## Calculated Young's modulus, elastic constant C44, elastic constant C13 and elastic constant C33 for crystals that contain cobalt

For 15 crystals that contain cobalt we calculated the Young's modulus, elastic constant C44, elastic constant C13 and elastic constant C33 with PBEsol, using the unnamed code, and the results are collected in the following table.

```
crystal,structure,Young's modulus (GPa),C44 (GPa),C13 (GPa),C33 (GPa)
MnCoF6,R-3,75.04,50.9,27,98.44
Hf2Co,I4/mcm,93.53,35.0,84,218.64
MnCoC2O6,R-3,127.43,43.3,74,134.63
In2CoNi,P4/mmm,144.94,79.9,124,188.84
AlCoCu2,P4mm,146.43,123.6,156,209.59
Co3Ge2,P-6m2,196.83,64.7,103,367.35
CoGe2,I4/mcm,202.47,53.1,84,283.47
AlGa4Co5,P4/mmm,223.75,129.3,169,262.65
TaAlCoCu,P4mm,225.49,132.2,148,257.70
TiAlCo2,P4/mmm,244.94,113.8,146,271.63
CoNiPd,P3m1,252.51,84.5,127,391.11
TaCo2Ag,P4/mmm,281.68,151.3,196,316.82
Al4GaCo5,P4/mmm,287.98,147.3,142,303.66
Co3Ni2Pt,I4_1/amd,300.13,162.9,196,342.19
CoRh,WC type,323.14,105.0,135,444.22
```

As a rule of thumb for this table, the elastic constant C13 is higher in crystals whose elastic constant C44 is higher. Al4GaCo5 and AlCoCu2 go against this. Although Al4GaCo5 has the higher elastic constant C44 of the two, 147.3 GPa against 123.6 GPa, its elastic constant C13 is lower, 142 GPa against 156 GPa. The elastic constant C44 spans from 35.0 GPa for Hf2Co to 162.9 GPa for Co3Ni2Pt. Taking only the 5 crystals that contain aluminium, we get a mean elastic constant C44 of 129.2 GPa. The other crystals give 83.1 GPa.